### Calculated values of work function and density of states near the Fermi level across films with (110) faces

The table below lists the work function and density of states near the Fermi level of 6 films with (110) faces, calculated with vdW-DF2 in SIESTA 5.4.2. Before these calculations, all structures had been relaxed with PBE.

\begin{tabular}{lrrrr}
\hline
crystal & crystal structure & film & work function (eV) & DOS within 0.2 eV of the Fermi level (states/eV per atom) \\
\hline
TiC(110) & rock salt & 6.1 Å & 3.8 & 0.241 \\
TaReSi4(110) & C2/m & 9.0 Å & 4.9 & 0.420 \\
ZnNi(110) & P4/mmm & 9.6 Å & 4.3 & 0.434 \\
NaTl(110) & CsCl type & 8.1 Å & 2.9 & 0.626 \\
TiCo(110) & CsCl type & 6.3 Å & 3.8 & 0.752 \\
FeNi(110) & P4/mmm & 8.9 Å & 4.3 & 0.861 \\
\hline
\end{tabular}

In this table, the work function and the density of states near the Fermi level show no clear relationship. FeNi(110) tops the table for density of states near the Fermi level with 0.861 states/eV per atom, while TiC(110) comes last with 0.241 states/eV per atom.